Results on minimum direct gaps for crystals that contain sulfur

For 8 crystals that contain sulfur, minimum direct gaps were calculated with the unnamed plane-wave code at the r2SCAN level, and the results are collected below. These results rest on structures relaxed earlier with PBE+D3(BJ). The column of mean atomic masses follows from each formula and needs no calculation.

\begin{tabular}{lrrr}
\hline
crystal & structure & minimum direct gap (eV) & mean atomic mass (u) \\
\hline
HfSeS & C2/m & 0.7 & 97 \\
Mo3Se2S4 & Cm & 1.2 & 64 \\
WMoSe2S2 & P3m1 & 1.5 & 84 \\
W2SeS3 & P3m1 & 1.6 & 90 \\
WSeS & P-6m2 & 1.6 & 98 \\
WMoS4 & P-6m2 & 1.7 & 68 \\
WMoS4 & C2/m & 1.7 & 68 \\
W4SeS7 & R3m & 1.8 & 87 \\
\hline
\end{tabular}

At 1.8 eV, the minimum direct gap of W4SeS7 is the largest in the set, while HfSeS comes lowest with 0.7 eV. Across these crystals, mean atomic mass does not follow minimum direct gap in any obvious way.